Work function and density of states near the Fermi level in sheets that contain niobium, calculated values

The table lists the work function and density of states near the Fermi level of 7 sheets that contain niobium, calculated with PBEsol in CP2K 2026.2. The geometries used here had been relaxed with PBE+D3(BJ).

```
crystal,form,work function (eV),DOS within 0.2 eV of the Fermi level (states/eV per atom)
NbMoS4,3 layers,6.13,0.5
NbWS4,single layer,6.00,0.5
NbWMoS6,single layer,5.90,0.4
NbSeS,2 layers,5.75,0.9
TaNbPdS6,single layer,5.67,0.2
NbSe2,2 layers,5.60,0.8
NbWSe2S2,single layer,5.57,0.4
```

NbMoS4 has the largest work function in the table (6.13 eV). The smallest belongs to NbWSe2S2 (5.57 eV). Sorting the table by work function leaves the density of states near the Fermi level without a clear pattern. Crystals that contain selenium, 3 in number, average 5.64 eV in work function. The remaining ones average 5.92 eV.